This table holds calculated values of the maximum atomic spin moment, volume per atom and density for 10 crystals that contain phosphorus. The calculations were done in GPAW 26.7.0 at the PBEsol level.

```json
[
  {"crystal": "Mn2PBr (P3m1)", "max. spin moment of an atom (μB)": 3.75, "volume per atom (Å³)": 19.090, "density (g/cm³)": 4.80},
  {"crystal": "Li2FeP2S6 (P312)", "max. spin moment of an atom (μB)": 3.22, "volume per atom (Å³)": 18.022, "density (g/cm³)": 2.71},
  {"crystal": "LiCrPBr (P3m1)", "max. spin moment of an atom (μB)": 2.75, "volume per atom (Å³)": 17.468, "density (g/cm³)": 4.04},
  {"crystal": "CsMn2P2 (I4/mmm)", "max. spin moment of an atom (μB)": 1.74, "volume per atom (Å³)": 20.447, "density (g/cm³)": 4.95},
  {"crystal": "V2AsPO8 (I-4)", "max. spin moment of an atom (μB)": 1.73, "volume per atom (Å³)": 17.567, "density (g/cm³)": 2.64},
  {"crystal": "Rb2VAsP (Immm)", "max. spin moment of an atom (μB)": 1.68, "volume per atom (Å³)": 27.334, "density (g/cm³)": 3.98},
  {"crystal": "MoP2 (Pa-3)", "max. spin moment of an atom (μB)": 1.57, "volume per atom (Å³)": 17.305, "density (g/cm³)": 5.05},
  {"crystal": "BaCoPF (P4/nmm)", "max. spin moment of an atom (μB)": 0.49, "volume per atom (Å³)": 17.854, "density (g/cm³)": 5.73},
  {"crystal": "Li2Fe2SbP (P4mm)", "max. spin moment of an atom (μB)": 0.30, "volume per atom (Å³)": 14.996, "density (g/cm³)": 5.14},
  {"crystal": "BaFe2BiP (I4mm)", "max. spin moment of an atom (μB)": 0.25, "volume per atom (Å³)": 20.725, "density (g/cm³)": 7.84}
]
```

The largest maximum atomic spin moment in the table belongs to Mn2PBr (3.75 μB). The smallest maximum atomic spin moment belongs to BaFe2BiP (0.25 μB). There is a general tendency for the density to be lower in crystals whose maximum atomic spin moment is larger. An exception appears with Mn2PBr and V2AsPO8. The density of Mn2PBr is higher (4.80 g/cm³, against 2.64 g/cm³ for V2AsPO8), even though Mn2PBr has the larger maximum atomic spin moment (3.75 μB, against 1.73 μB). CsMn2P2 and V2AsPO8 have nearly the same maximum atomic spin moment (1.74 μB and 1.73 μB), yet their values of density differ clearly: 4.95 g/cm³ against 2.64 g/cm³.